Table of densities of states near the Fermi level for crystals of space group P-6m2

We calculated the densities of states near the Fermi level of 11 crystals of space group P-6m2 with PBE as implemented in VASP 6.6.1, and the values are collected in the table. All crystal structures had been relaxed with PBEsol before these calculations. Unlike the other columns, the mean atomic mass was derived from the chemical formula rather than from the calculations.

| crystal | DOS within 0.2 eV of the Fermi level (states/eV per atom) | mean atomic mass (u) |
|---|---|---|
| TiW2CN2 | 0.249 | 75.93 |
| ScNbInC | 0.381 | 66.17 |
| ScVInC | 0.491 | 55.68 |
| CoSbTe2S2 | 0.564 | 83.34 |
| CoPd2RuGe2 | 0.815 | 86.35 |
| NiSbTe2S2 | 0.534 | 83.30 |
| Pt4GeSn | 0.525 | 161.94 |
| ScAl2P3 | 0.187 | 31.97 |
| ScTaInC | 0.340 | 88.18 |
| Li6SeC | 0.105 | 16.58 |
| ZrMoN2 | 0.254 | 53.80 |

When the crystals were compared pairwise, the one with the higher density of states near the Fermi level usually also had the higher mean atomic mass. An exception was NiSbTe2S2, whose density of states near the Fermi level of 0.534 states/eV per atom exceeded the 0.340 states/eV per atom of ScTaInC, while its mean atomic mass of 83.30 u was lower than the 88.18 u of ScTaInC. Another exception concerned ScVInC and TiW2CN2. The density of states near the Fermi level of ScVInC, 0.491 states/eV per atom, was higher than the 0.249 states/eV per atom of TiW2CN2, whereas its mean atomic mass, 55.68 u, was lower than the 75.93 u found for TiW2CN2. The density of states near the Fermi level fell steadily down the group, as shown by the series ScVInC 0.491 states/eV per atom, ScNbInC 0.381 states/eV per atom, ScTaInC 0.340 states/eV per atom. With 0.815 states/eV per atom, CoPd2RuGe2 showed the highest density of states near the Fermi level of all entries. At the other end, the density of states near the Fermi level of Li6SeC was 0.105 states/eV per atom. The crystals NiSbTe2S2 and Pt4GeSn had nearly the same density of states near the Fermi level (0.534 states/eV per atom and 0.525 states/eV per atom) but clearly different values of mean atomic mass (83.30 u and 161.94 u).